# Distance to the site's neighbours, change in volume per atom and maximum gap near the Fermi level: bismuth-doped crystals that contain carbon

Here are 6 bismuth-doped crystals that contain carbon. The distance to the site's neighbours, change in volume per atom and maximum gap near the Fermi level in each row come from PBEsol calculations run in GPAW.

| crystal | crystal structure | defect | mean distance to neighbours (Å) | change in volume (%) | max. gap near the Fermi level (eV) |
|---|---|---|---|---|---|
| TiSiC2 | P3m1 | Bi-doped, cell of 36 atoms | 2.220 | 2.19 | 0.836 |
| Si3Sn2C5 | R3m | Bi-doped, cell of 30 atoms | 2.300 | 3.82 | 0.338 |
| SiSnC2 | P3m1 | Bi-doped, cell of 36 atoms | 2.224 | 1.03 | 0.671 |
| Si4SnC5 | P3m1 | Bi-doped, cell of 40 atoms | 2.209 | 1.06 | 0.609 |
| GeC | P6_3mc | Bi-doped, −2% biaxial strain in the (0001) plane, cell of 32 atoms | 2.181 | 1.86 | 0.957 |
| SiC | R3m | Bi-doped, +2% biaxial strain in the (111) plane, cell of 32 atoms | 2.166 | 1.26 | 1.271 |

The maximum gap near the Fermi level ranges from 0.338 eV for Bi-doped Si3Sn2C5 up to 1.271 eV for Bi-doped SiC. Crystals with a larger distance to the site's neighbours mostly have a smaller maximum gap near the Fermi level.

Bi-doped Si4SnC5 and Bi-doped TiSiC2 are one counterexample. The distance to the site's neighbours of Bi-doped TiSiC2 (2.220 Å) is larger than that of Bi-doped Si4SnC5 (2.209 Å), but the maximum gap near the Fermi level of Bi-doped TiSiC2 (0.836 eV) is larger than that of Bi-doped Si4SnC5 (0.609 eV). Mean maximum gap near the Fermi level: 0.539 eV for the 3 crystals that contain tin, 1.021 eV for all others.